The Poisson's ratio, lattice parameter a, lattice parameter b and Young's modulus of 11 crystals of space group P2/m that contain nitrogen, calculated at the MACE-MPA-0 level with MACE, are listed in the table.

| crystal | Poisson's ratio | a (Å) | b (Å) | Young's modulus (GPa) |
|---|---|---|---|---|
| NbCrMo2N4 | 0.3007 | 4.9485 | 2.841 | 407 |
| ScAlGa2N4 | 0.2962 | 5.2184 | 3.065 | 261 |
| Hf2TiVN4 | 0.2790 | 5.2848 | 3.123 | 309 |
| ZrHf2TiN4 | 0.2807 | 5.5046 | 3.185 | 348 |
| Zr2HfN3 | 0.2880 | 5.6175 | 3.240 | 329 |
| YSc2InN4 | 0.2165 | 5.6671 | 3.306 | 295 |
| YScIn2N4 | 0.2628 | 5.6683 | 3.368 | 202 |
| Zr4Hf4SiCN6 | 0.2825 | 5.7529 | 3.287 | 293 |
| Y6ScAlN8 | 0.2417 | 5.8743 | 3.380 | 255 |
| Y6ScInN8 | 0.2154 | 5.9463 | 3.433 | 266 |
| Y6ScGaN8 | 0.2631 | 5.9500 | 3.389 | 214 |

The upper end of the Poisson's ratio range is occupied by NbCrMo2N4 (0.3007) and the lower end by Y6ScInN8 (0.2154). Crystals with a larger lattice parameter b tend to show a lower Poisson's ratio. An exception is provided by Y6ScGaN8 and YSc2InN4: Y6ScGaN8 has the larger lattice parameter b (3.389 Å against 3.306 Å), yet its Poisson's ratio is higher (0.2631 against 0.2165). Averaged over the 5 crystals that contain yttrium, the Poisson's ratio amounts to 0.2399. The average over the rest of the table is 0.2878. The Poisson's ratio neither rises nor falls consistently in the series Y6ScAlN8 0.2417, Y6ScGaN8 0.2631, Y6ScInN8 0.2154, which differs only in one element taken from successive periods of the same group. A close match in lattice parameter b between YSc2InN4 (3.306 Å) and Zr4Hf4SiCN6 (3.287 Å) is not reflected in the Poisson's ratio, which amounts to 0.2165 and 0.2825, respectively.